Calculations with PBEsol, run in SIESTA, provide the maximum zone-centre phonon frequency without LO shift and elastic constant C44 of the 11 crystals that contain silicon in the table below.

```
crystal                max. phonon at Γ, no LO shift (cm⁻¹)  C44 (GPa)
SiO2 (rutile)                                           931      244.0
WSi2 (I4/mmm)                                           444      207.1
WSiGe (I4mm)                                            373      175.8
SiSnC2 (R3m)                                            812      100.8
TiPtSi (half-Heusler)                                   302       92.3
RuSi (CsCl type)                                        242       90.7
Si5Ge3 (P-43m)                                          472       68.6
Si3Sn (P-4m2)                                           459       55.6
Si3Pb (P-4m2)                                           446       45.6
Ga2SiS (I-42d)                                          409       44.8
CaLi4CdSi2 (R-3m)                                       404       10.8
```

Of all entries, SiO2 has the highest maximum zone-centre phonon frequency without LO shift, at 931 cm⁻¹, and RuSi the lowest maximum zone-centre phonon frequency without LO shift, at 242 cm⁻¹. In this table, the elastic constant C44 and the maximum zone-centre phonon frequency without LO shift show no clear relation.